For 10 crystals of two elements, the minimum direct gaps were calculated with WC in FLEUR and collected in the table below. The crystal structures had been relaxed beforehand with PBE. Unlike the other columns, the mean atomic mass was derived from the formula rather than calculated.

\begin{tabular}{lrrr}
\hline
crystal & structure & mean atomic mass (u) & minimum direct gap (eV) \\
\hline
SiO2 & fluorite & 20 & 1.91 \\
FeS2 & Pnnm & 40 & 1.16 \\
Lu2O3 & P-3m1 & 80 & 3.75 \\
SiC & zinc blende & 20 & 4.46 \\
TiO2 & I4\_1/amd & 27 & 2.37 \\
SiC & R-3m & 20 & 1.75 \\
ZrO2 & Pca2\_1 & 41 & 3.92 \\
PbS & rock salt & 120 & 0.37 \\
YN & P6\_3/mmc & 51 & 0.92 \\
AgCl & rock salt & 72 & 2.75 \\
\hline
\end{tabular}

The largest minimum direct gap was calculated for SiC (zinc blende), at 4.46 eV, and the smallest minimum direct gap for PbS, at 0.37 eV. Between the minimum direct gap and the mean atomic mass, the table revealed no consistent tendency.